This table covers 12 crystals that contain gallium. Its columns hold the band gaps, which we obtain from evGW0@PBEsol calculations in VASP 6.6.1. HSE06 supplies the relaxed structures on which these calculations rest. The formula fixes the mean atomic mass, so no calculation enters it.

| crystal | structure | band gap (eV) | mean atomic mass (u) |
|---|---|---|---|
| Ga4C3 | R-3m | 0.970 | 45 |
| Al7GaP4N4 | P1 | 1.060 | 27 |
| Al5Ga3P4N4 | P1 | 1.155 | 33 |
| Ga2PN | Cm | 1.173 | 46 |
| ZnGa2CdCu2S6 | P1 | 1.302 | 53 |
| Al3Ga3Sb2As3P | Cm | 1.349 | 66 |
| Sc5GaN6 | C2/m | 1.615 | 32 |
| GaAlAs2 | P3m1 | 1.723 | 62 |
| GaCuS2 | I-42d | 1.884 | 49 |
| GaCuO2 | R-3m | 2.323 | 41 |
| Ba2NbGaO6 | P4/mmm | 2.700 | 53 |
| Ga2B3N5 | Cm | 4.182 | 24 |

The band gap is largest for Ga2B3N5 and smallest for Ga4C3: 4.182 eV against 0.970 eV. Knowing the band gap of a crystal in this table tells us little about its mean atomic mass.